For 9 crystals of two elements, the density of states near the Fermi level and Fermi velocity given below were obtained from PBE+SOC calculations performed in Elk. Before these calculations, all structures were relaxed with PBE. The column for mean atomic mass is derived from the formula and does not depend on the calculations.

<table>
<tr><th>crystal</th><th>structure</th><th>DOS within 0.2 eV of the Fermi level (states/eV per atom)</th><th>mean atomic mass (u)</th><th>mean Fermi velocity (×10⁵ m/s)</th></tr>
<tr><td>YBi</td><td>rock salt</td><td>0.183</td><td>148.94</td><td>6.9</td></tr>
<tr><td>Ag3Hg</td><td>Cu3Au type</td><td>0.288</td><td>131.05</td><td>11.4</td></tr>
<tr><td>LiHg</td><td>CsCl type</td><td>0.310</td><td>103.77</td><td>11.2</td></tr>
<tr><td>Ir2P</td><td>antifluorite</td><td>0.345</td><td>138.47</td><td>8.4</td></tr>
<tr><td>TiGe</td><td>NiAs type</td><td>0.459</td><td>60.25</td><td>3.3</td></tr>
<tr><td>NbC</td><td>zinc blende</td><td>0.500</td><td>52.46</td><td>5.3</td></tr>
<tr><td>CdBi2</td><td>P6/mmm</td><td>0.639</td><td>176.79</td><td>7.4</td></tr>
<tr><td>LaHg</td><td>CsCl type</td><td>1.438</td><td>169.75</td><td>3.1</td></tr>
<tr><td>TaNb</td><td>CsCl type</td><td>1.533</td><td>136.93</td><td>5.1</td></tr>
</table>

With 1.533 states/eV per atom, TaNb shows the highest density of states near the Fermi level of the crystals listed, whereas YBi shows the lowest density of states near the Fermi level, 0.183 states/eV per atom. The data show a tendency for the Fermi velocity to be lower in crystals whose density of states near the Fermi level is higher. The tendency does not hold for LiHg relative to YBi: with 0.310 states/eV per atom against 0.183 states/eV per atom, LiHg has the higher density of states near the Fermi level, but its Fermi velocity of 11.2 ×10⁵ m/s is higher than that of YBi, 6.9 ×10⁵ m/s. A similar departure occurs for CdBi2 and TiGe. Although CdBi2 has the higher density of states near the Fermi level (0.639 states/eV per atom, compared with 0.459 states/eV per atom for TiGe), the Fermi velocity of CdBi2 is higher, at 7.4 ×10⁵ m/s against 3.3 ×10⁵ m/s.